For 15 sheets that contain selenium, we calculated the mean nearest-neighbour distance and effective electron mass with r2SCAN, using VASP, and the results are collected in the table below.

```
crystal        mean nearest-neighbour distance (Å)  electron mass (mₑ)
PdSe2                                         2.41                0.71
Mo3Te3Se2S                                    2.55                0.57
WMo3Te2Se6                                    2.56                0.50
TiSn2Se3S3                                    2.53                0.40
GeSn2Se3S3                                    2.52                0.33
MgSnSeS                                       2.54                0.22
In3Se2S                                       2.60                0.22
Ga8Te2Se5S                                    2.45                0.20
GaIn5Se6                                      2.60                0.19
AlGaIn4Te3Se3                                 2.59                0.17
PbBi2Se4                                      2.95                0.13
Bi2Sb2Te3Se3                                  2.90                0.13
BiSb3Te5Se                                    2.94                0.12
Sb2TeSe2                                      2.88                0.12
Bi5SbTe8Se                                    3.06                0.11
```

As a rule, though not without exceptions, a larger mean nearest-neighbour distance goes along with a smaller effective electron mass in this set. Compare WMo3Te2Se6 with Ga8Te2Se5S. The mean nearest-neighbour distance is larger for WMo3Te2Se6 (2.56 Å against 2.45 Å), but the effective electron mass of WMo3Te2Se6 is larger (0.50 mₑ against 0.20 mₑ). Among these crystals, Bi5SbTe8Se has the largest mean nearest-neighbour distance at 3.06 Å, while PdSe2 has the smallest at 2.41 Å.